**Crystals of three elements: formation energy, density and mean nearest-neighbour distance**

For 16 crystals of three elements, I computed the formation energy, density and mean nearest-neighbour distance with VASP at the PBE+D3(BJ) level, and the results are collected in the following table.

```
crystal    structure  formation energy (eV/atom)  density (g/cm³)  mean nearest-neighbour distance (Å)
KNaF2           R-3m                       -2.78              2.7                               2.4464
Sc2Br3Cl3         R3                       -2.10              3.2                               2.5530
InB5N6          P3m1                       -0.58              3.3                               1.6228
AlB2As3        P-6m2                        0.29              4.3                               2.0947
Zn2SbBr         P3m1                       -0.21              4.8                               2.6040
YCI             C2/m                       -1.09              5.3                               2.2457
CdIBr           P3m1                       -0.95              5.5                               2.8826
Cd3Te2Se        P3m1                       -0.40              5.7                               2.7345
GaCuO2        Pna2_1                       -1.18              5.7                               1.8955
SiSn3Se8       P-3m1                       -0.33              5.8                               2.6695
NbWS4          P-3m1                       -1.04              6.2                               2.4344
WMoS4         P2_1/m                       -0.79              6.4                               2.4090
Ta3SnS8         Imm2                       -0.87              6.5                               2.4815
WMoS4           C2/m                       -0.98              6.5                               2.4015
Re3S4Cl          P-1                       -0.65              7.4                               2.3812
Pt2Se3S       P2_1/m                       -0.40              9.5                               2.4607
```

Among these crystals, the formation energy reaches its maximum of 0.29 eV/atom for AlB2As3 and its minimum of -2.78 eV/atom for KNaF2. In this table, the density and the formation energy show no clear relation to each other.